Work function and surface energy of films with (100) faces: calculated values

This table contains 7 films with (100) faces. For each, the work function and surface energy were calculated with PBEsol in Quantum ESPRESSO 7.5.

| crystal | crystal structure | film | work function (eV) | surface energy (J/m²) |
|---|---|---|---|---|
| Al3Cu2Ag(100) | C2 | 9.1 Å | 4.5 | 0.7 |
| La2CuO4(100) | I4/mmm | 5.9 Å | 4.3 | 1.1 |
| NiPdSi2(100) | P2_1 | 9.0 Å | 5.0 | 1.1 |
| ZrGeSb(100) | P4/nmm | 9.5 Å | 4.1 | 1.5 |
| Ni2SiGe(100) | Pmn2_1 | 5.0 Å | 4.6 | 1.9 |
| NiCu2(100) | Immm | 6.2 Å | 4.6 | 2.2 |
| CuW(100) | P4/nmm | 9.5 Å | 4.1 | 2.8 |

Within this table, knowing the surface energy of a crystal does not indicate its work function. The mean work function is 4.7 eV among the 3 crystals that contain nickel and 4.2 eV among the others.